### Computed density, net spin moment per atom and mean nearest-neighbour distance of crystals that contain oxygen

The table lists the density, net spin moment per atom and mean nearest-neighbour distance of 13 crystals that contain oxygen, calculated with PBE in the unnamed plane-wave code. Unlike the other columns, the mean atomic mass is not a result of the calculations but of the formula. PBE: volumes usually slightly too large, densities slightly too low.

```
crystal     structure  density (g/cm³)  net moment per atom (μB)  mean atomic mass (u)  mean nearest-neighbour distance (Å)
Cr3MoO8            Pm             4.70                      0.61                  31.7                                 1.90
CaLi2Mn3O8       R-3m             3.54                      0.64                  24.8                                 1.91
Cr3TeO8            Pm             4.89                      0.50                  34.3                                 1.92
ZnCoNiO4         Imma             5.91                      0.14                  35.3                                 1.92
Ti3WO8           Cmmm             5.77                      0.06                  38.0                                 1.96
Li4MnCo3O8       C2/m             4.76                      0.23                  24.2                                 1.98
MgCoO2         Pmn2_1             3.97                      0.75                  28.8                                 1.98
TiRuO4         P2_1/c             6.01                      0.11                  35.5                                 1.99
Zn5CoO6            Cm             5.43                      0.25                  40.2                                 1.99
Hf11VO24         Pmm2             9.78                      0.03                  66.6                                 2.03
Y2TiNiO6       P2_1/c             5.54                      0.20                  38.0                                 2.04
La2ScFeO6      P4/mmm             6.33                      0.25                  47.5                                 2.10
BaSrTiRuO6     P4/nmm             6.18                      0.10                  47.0                                 2.14
```

The largest net spin moment per atom belongs to MgCoO2, at 0.75 μB. The smallest belongs to Hf11VO24, at 0.03 μB. In most cases, the crystal with the larger net spin moment per atom has the lower density. La2ScFeO6 and Ti3WO8 go against this. La2ScFeO6 has the larger net spin moment per atom (0.25 μB against 0.06 μB), yet its density is higher: 6.33 g/cm³ against 5.77 g/cm³. Of the crystals, 4 contain titanium. Their mean net spin moment per atom is 0.12 μB, against 0.38 μB for the others.